This entry covers 11 films that contain gallium. Their mean nearest-neighbour distance, minimum direct gap and surface energy come from PBE calculations run in GPAW.

| crystal | crystal structure | film | mean nearest-neighbour distance (Å) | minimum direct gap (eV) | surface energy (J/m²) |
|---|---|---|---|---|---|
| AlGa2As3(11-20) | P3m1 | 6.1 Å | 2.479 | 0.65 | 0.65 |
| Ga2AsP(11-20) | R3m | 11.8 Å | 2.411 | 1.25 | 0.63 |
| Ga2BAs3(100) | Imm2 | 5.7 Å | 2.219 | 0.49 | 0.63 |
| GaAs(110) | zinc blende | 6.1 Å | 2.488 | 0.97 | 0.60 |
| Ga3AlAs4(010) | Cm | 8.2 Å | 2.474 | 1.30 | 0.59 |
| AlGa2SbAs2(100) | I-4m2 | 8.4 Å | 2.512 | 0.82 | 0.54 |
| Ga2S3(010) | Cc | 13.1 Å | 2.269 | 1.73 | 0.41 |
| CsGaS2(001) | C2/c | 13.8 Å | 2.617 | 2.65 | 0.36 |
| Ga2Se3(010) | Cc | 12.0 Å | 2.401 | 1.30 | 0.30 |
| LiGaS2(11-20) | R3m | 9.0 Å | 2.345 | 2.01 | 0.21 |
| NaGaSe2(101) | I4/mcm | 4.9 Å | 2.593 | 1.98 | 0.14 |

In general, where the minimum direct gap is larger, the surface energy is lower, with some exceptions. Ga2AsP(11-20) and AlGa2SbAs2(100) go against this: Ga2AsP(11-20) has a minimum direct gap of 1.25 eV and AlGa2SbAs2(100) one of 0.82 eV, but the surface energy is 0.63 J/m² for Ga2AsP(11-20) and 0.54 J/m² for AlGa2SbAs2(100), so that of Ga2AsP(11-20) is higher. The largest minimum direct gap belongs to CsGaS2(001), and the smallest to Ga2BAs3(100).